This table gives calculated basal-plane product of resistivity and mean free path, c-axis Drude plasma energy and minimum optical phonon frequency for 14 crystals that contain tantalum. The method is PBEsol, and the program is VASP.

| crystal | structure | basal-plane product of resistivity and mean free path (×10⁻¹⁶ Ω m²) | c-axis Drude plasma energy (eV) | min. optical phonon at Γ (cm⁻¹) |
|---|---|---|---|---|
| TaCo2Ru | P4/mmm | 7.0 | 5.692 | 141 |
| TaPt | P4/nmm | 10.3 | 4.047 | 114 |
| TaWSi | P3m1 | 12.1 | 5.361 | 83 |
| Ta2Nb | CdI2 type | 5.5 | 7.409 | 97 |
| TaSi2 | I4/mmm | 11.8 | 4.912 | 269 |
| HfTaNbC3 | I4mm | 9.6 | 6.720 | 143 |
| TaNbAg2 | P4/mmm | 5.4 | 5.127 | 93 |
| TaW2Mo | P4/mmm | 10.0 | 7.067 | 150 |
| TaNbSi | P3m1 | 11.3 | 4.355 | 139 |
| TaAl3Ag2 | P4mm | 10.7 | 3.887 | 40 |
| TiTaAl2 | P4/mmm | 9.7 | 5.363 | 132 |
| TaNbMo2 | P4/mmm | 6.6 | 8.121 | 120 |
| TaNb3 | P4/mmm | 4.2 | 8.833 | 101 |
| Ta2Mo3 | I4/mmm | 7.0 | 6.682 | 93 |

No clear connection between the c-axis Drude plasma energy and the minimum optical phonon frequency appears among these crystals. The minimum optical phonon frequency ranges from 40 cm⁻¹ for TaAl3Ag2 to 269 cm⁻¹ for TaSi2. The 3 crystals that contain silicon have a mean minimum optical phonon frequency of 164 cm⁻¹, the others one of 111 cm⁻¹.